### Table of calculated work function, surface energy and density of states near the Fermi level for films that contain niobium

For 6 films that contain niobium, the work function, surface energy and density of states near the Fermi level given in the table were obtained from PBEsol calculations performed with CP2K 2026.2.

| crystal | crystal structure | film | work function (eV) | surface energy (J/m²) | DOS within 0.2 eV of the Fermi level (states/eV per atom) |
|---|---|---|---|---|---|
| Ti2NbAl3(10-10) | P-3m1 | 7.8 Å | 4.19 | 2.03 | 0.869 |
| Nb5V2(100) | C2/m | 13.9 Å | 4.07 | 2.48 | 1.293 |
| TiNbC(11-20) | P3m1 | 6.1 Å | 3.32 | 3.05 | 0.837 |
| ZrNb3C2N2(11-20) | P3m1 | 7.7 Å | 3.82 | 3.23 | 0.596 |
| Nb2CN(11-20) | P-3m1 | 10.5 Å | 4.12 | 3.34 | 0.559 |
| TaNbN2(100) | Imm2 | 7.3 Å | 4.33 | 3.34 | 0.513 |

Across the table, the surface energy generally runs opposite to the density of states near the Fermi level: where the density of states near the Fermi level is higher, the surface energy is usually lower. For Nb5V2(100) and Ti2NbAl3(10-10) the tendency does not hold. With 1.293 states/eV per atom, the density of states near the Fermi level of Nb5V2(100) is higher than the 0.869 states/eV per atom of Ti2NbAl3(10-10), yet its surface energy, 2.48 J/m², is higher than 2.03 J/m². A mean surface energy of 3.30 J/m² is found for the 3 crystals that contain nitrogen, against 2.52 J/m² for the remaining crystals.